## Numerical experiment: maximum atomic spin moment, volume per atom and formation energy of crystals that contain gadolinium

PBE+U calculations in VASP supplied the maximum atomic spin moment, volume per atom and formation energy of the 8 crystals that contain gadolinium in the following table. Only the mean atomic mass is not a computed value. It is given by the formula of each crystal.

```
crystal                 max. spin moment of an atom (μB)  volume per atom (Å³)  formation energy (eV/atom)  mean atomic mass (u)
Gd2AgGe3 (Fmmm)                                     6.94                  22.0                      -0.550                   107
GdPd3As2 (C2/m)                                     6.91                  18.3                      -0.782                   104
Gd2HfO5 (Cmcm)                                      6.84                  16.3                      -3.926                    72
GdCo6Ni3As5 (P6_3/mmc)                              6.94                  14.2                      -0.301                    71
Gd6Be15Pd8 (Fm-3m)                                  6.99                  14.7                      -0.333                    67
Ca2GdZn9Co6 (P6/mmm)                                6.95                  15.8                      -0.165                    66
GdAsO4 (I4_1/amd)                                   6.84                  14.1                      -2.805                    49
Gd3Al5SnO14 (P321)                                  6.84                  12.3                      -3.406                    41
```

On the whole, the formation energy is higher where the maximum atomic spin moment is larger. The tendency fails for Gd6Be15Pd8 relative to GdCo6Ni3As5: the maximum atomic spin moment is larger for Gd6Be15Pd8 (6.99 μB, as against 6.94 μB), whereas the formation energy is lower (-0.333 eV/atom, as against -0.301 eV/atom). The 3 crystals that contain oxygen have a mean maximum atomic spin moment of 6.84 μB, the remainder one of 6.95 μB.